Films with (110) faces: band gap, electron affinity and ionisation energy

The table below lists the band gap, electron affinity and ionisation energy of 10 films with (110) faces, calculated with HSE06 in VASP 6.6.1. Before these calculations, the structures were relaxed with a different method, PBEsol.

| crystal | crystal structure | film | band gap (eV) | electron affinity (eV) | ionisation energy (eV) |
|---|---|---|---|---|---|
| CdS(110) | zinc blende | 8.3 Å | 2.736 | 3.89 | 6.63 |
| CsCl(110) | rock salt | 12.2 Å | 5.376 | 1.06 | 6.44 |
| AlP(110) | zinc blende | 7.7 Å | 2.086 | 4.20 | 6.28 |
| ZnCdTe2(110) | I-42d | 4.4 Å | 2.977 | 2.88 | 5.86 |
| MgGeAs2(110) | I-42d | 4.2 Å | 1.714 | 4.08 | 5.79 |
| BeTe(110) | zinc blende | 11.9 Å | 2.381 | 3.34 | 5.72 |
| PbS(110) | rock salt | 8.3 Å | 1.960 | 3.07 | 5.03 |
| Pb4TeSe2S(110) | P4mm | 12.3 Å | 1.265 | 3.42 | 4.68 |
| KH(110) | rock salt | 11.9 Å | 3.271 | 0.84 | 4.11 |
| SrO(110) | rock salt | 9.1 Å | 2.624 | 1.31 | 3.93 |

Crystals with a larger band gap tend to have a smaller electron affinity, although the trend is not strict. This does not hold for CdS(110) and PbS(110). Although the band gap of CdS(110) is larger (2.736 eV compared with 1.960 eV), its electron affinity is larger (3.89 eV compared with 3.07 eV).

AlP(110) and Pb4TeSe2S(110) form a further exception: AlP(110) has the larger band gap (2.086 eV against 1.265 eV), yet its electron affinity of 4.20 eV is larger than the 3.42 eV of Pb4TeSe2S(110). At the upper end of the band gap values is CsCl(110) with 5.376 eV. At the lower end is Pb4TeSe2S(110) with 1.265 eV.